The table below lists the maximum atomic spin moments of 6 crystals of two elements, as calculated with TASK in VASP. Structural relaxation was carried out beforehand, with r2SCAN. The mean atomic mass is not a result of the calculations. It follows directly from the chemical formula.

| crystal | structure | max. spin moment of an atom (μB) | mean atomic mass (u) |
|---|---|---|---|
| VO2 | Pbcn | 1.3 | 28 |
| VO2 | rutile | 1.2 | 28 |
| Fe3Ge | P6_3/mmc | 2.8 | 60 |
| VAg8 | I4/mmm | 3.0 | 102 |
| NiPt4 | I4/m | 1.1 | 168 |
| CoPt4 | I4/m | 2.3 | 168 |

The maximum atomic spin moment is largest for VAg8, at 3.0 μB, and smallest for NiPt4, at 1.1 μB. Knowing the mean atomic mass of a crystal in this table does not allow a reliable estimate of its maximum atomic spin moment.